Summary of surface energy and band gap for films that contain strontium

This table holds calculated surface energy and band gap for 11 films that contain strontium, obtained with PBEsol in GPAW 26.7.0.

```
crystal	crystal structure	film	surface energy (J/m²)	band gap (eV)
SrCl2(010)	Pnnm	6.6 Å	0.3	5.1
Sr2ZnWO6(010)	P2_1/c	8.4 Å	1.2	2.3
SrO(110)	rock salt	3.6 Å	1.0	1.9
SrTe(110)	rock salt	14.0 Å	0.6	1.5
SrZnAsF(100)	P4/nmm	4.1 Å	0.7	0.9
Sr4As2O(100)	I4/mmm	9.6 Å	0.7	0.5
BaSrBiCl(110)	P4/mmm	13.2 Å	0.3	0.3
SrPd2As2(100)	P4/nmm	6.6 Å	0.9	0.0
Ba4Sr(100)	I4/m	5.4 Å	0.4	0.0
BaSrAlGa3(11-20)	P3m1	8.8 Å	0.9	0.0
SrAs(10-10)	P-62m	7.1 Å	0.9	0.0
```

Across the table, the 3 crystals that contain barium had a mean band gap of 0.1 eV, and the others one of 1.5 eV. The values showed no evident connection between band gap and surface energy.